## Results for films with (100) faces: band gap, electron affinity and ionisation energy

Calculated values of band gap, electron affinity and ionisation energy are given below for 10 films with (100) faces. All calculations were performed with PBE+D3(BJ) in VASP. All structures had previously been relaxed using PBEsol.

| crystal | crystal structure | film | band gap (eV) | electron affinity (eV) | ionisation energy (eV) |
|---|---|---|---|---|---|
| BeO(100) | P4_2/mnm | 11.5 Å | 5.839 | 1.1 | 6.9 |
| SiO2(100) | Pna2_1 | 5.1 Å | 5.670 | 2.7 | 8.4 |
| Rb2S3(100) | Cmc2_1 | 14.7 Å | 1.424 | 3.1 | 4.5 |
| Al2BSbAs2(100) | Imm2 | 3.9 Å | 1.562 | 3.8 | 5.4 |
| SiGeN2O(100) | P2_1 | 14.4 Å | 2.943 | 3.9 | 6.8 |
| Ga3SbAs2(100) | I-4m2 | 4.1 Å | 0.962 | 3.9 | 4.8 |
| AlIn2As3(100) | Imm2 | 8.4 Å | 1.154 | 3.9 | 5.0 |
| Al2GaSb2As(100) | Imm2 | 8.5 Å | 0.828 | 4.1 | 4.9 |
| Ga2InN3(100) | Cmc2_1 | 5.0 Å | 1.157 | 4.7 | 5.9 |
| SiGeO4(100) | Pmn2_1 | 8.4 Å | 1.121 | 5.7 | 6.9 |

At the top of the range in electron affinity stands SiGeO4(100) with 5.7 eV. At the bottom stands BeO(100) with 1.1 eV. Where the electron affinity is larger, the band gap is usually smaller. Not all crystals follow this pattern. For Ga2InN3(100), the electron affinity is 4.7 eV and thus larger than the 3.9 eV of Ga3SbAs2(100), while the band gap of Ga2InN3(100) (1.157 eV) is larger than that of Ga3SbAs2(100) (0.962 eV). A second departure is seen between SiGeN2O(100) and Rb2S3(100). The electron affinity is larger for SiGeN2O(100) (3.9 eV) than for Rb2S3(100) (3.1 eV), whereas the band gap is larger for SiGeN2O(100) (2.943 eV) than for Rb2S3(100) (1.424 eV).